For 6 iridium-doped crystals, the substitution energy, distance to the site's neighbours and change in volume per atom were calculated with rVV10 in the unnamed plane-wave code and are given in the table.

| crystal | crystal structure | defect | substitution energy (eV) | mean distance to neighbours (Å) | change in volume (%) |
|---|---|---|---|---|---|
| WSe2 | P6_3/mmc | Ir-doped, cell of 24 atoms | 2.555 | 2.6171 | 0.69 |
| PtSe2 | CdI2 type | Ir-doped, cell of 54 atoms | 0.054 | 2.5386 | -0.36 |
| InSe | R3m | Ir-doped, cell of 28 atoms | 2.728 | 2.5050 | -1.16 |
| Ge2Sb2Te5 | P-3m1 | Ir-doped, cell of 36 atoms | 1.097 | 2.7605 | -2.35 |
| HfS2 | CdI2 type | Ir-doped, cell of 27 atoms | 4.770 | 2.4782 | -2.83 |
| SnSe2 | CdI2 type | Ir-doped, cell of 27 atoms | -0.268 | 2.5489 | -3.01 |

Knowing the change in volume per atom of a crystal in this table says little about its distance to the site's neighbours. All defects here are neutral. Energies are given for atom exchange with the pure elements.